### Change in volume per atom and maximum gap near the Fermi level of point defects in crystals that contain oxygen

This memo covers 14 point defects in crystals that contain oxygen. Their change in volume per atom and maximum gap near the Fermi level come from PBEsol calculations run in the unnamed code and are given in the table that follows.

<table>
<tr><th>crystal</th><th>crystal structure</th><th>defect</th><th>change in volume (%)</th><th>max. gap near the Fermi level (eV)</th></tr>
<tr><td>Ga3InCu4O8</td><td>P2/m</td><td>Sn-doped, cell of 32 atoms</td><td>3.9</td><td>0.25</td></tr>
<tr><td>Ta2NiO6</td><td>P4_2/mnm</td><td>12.5% Cr</td><td>0.0</td><td>0.69</td></tr>
<tr><td>MgZn6CdO8</td><td>Cm</td><td>5.56% Al</td><td>-0.1</td><td>0.79</td></tr>
<tr><td>WO3</td><td>P6/mmm</td><td>5.56% Si</td><td>0.8</td><td>0.84</td></tr>
<tr><td>BaZn2O3</td><td>Immm</td><td>10% In</td><td>3.1</td><td>1.24</td></tr>
<tr><td>MoO3</td><td>P2_1/c</td><td>Y-doped, cell of 32 atoms</td><td>8.3</td><td>1.32</td></tr>
<tr><td>MgCdSn2O6</td><td>R3</td><td>Nb-doped, cell of 40 atoms</td><td>0.5</td><td>1.84</td></tr>
<tr><td>SiGeO4</td><td>Cmmm</td><td>Ag-doped, −1.5% biaxial strain in the (001) plane, cell of 48 atoms</td><td>1.9</td><td>2.18</td></tr>
<tr><td>AlGa3O6</td><td>R3</td><td>Hg-doped, cell of 40 atoms</td><td>2.6</td><td>2.19</td></tr>
<tr><td>YCuO2</td><td>R-3m</td><td>Hf-doped, cell of 28 atoms</td><td>-1.9</td><td>2.48</td></tr>
<tr><td>MgH2SeO5</td><td>C2/c</td><td>In-doped, cell of 36 atoms</td><td>4.1</td><td>2.94</td></tr>
<tr><td>Ba2ZrHfO6</td><td>P4/mmm</td><td>16.7% F</td><td>1.7</td><td>3.42</td></tr>
<tr><td>LaAlO3</td><td>Imma</td><td>Ge-doped, cell of 40 atoms</td><td>0.5</td><td>3.66</td></tr>
<tr><td>Y2O3</td><td>C2/m</td><td>Gd-doped, cell of 45 atoms</td><td>0.3</td><td>3.77</td></tr>
</table>

The largest maximum gap near the Fermi level in the table belongs to Gd-doped Y2O3, and the smallest maximum gap near the Fermi level belongs to Sn-doped Ga3InCu4O8. Comparing the maximum gap near the Fermi level column with the change in volume per atom column, we find no clear pattern between the two.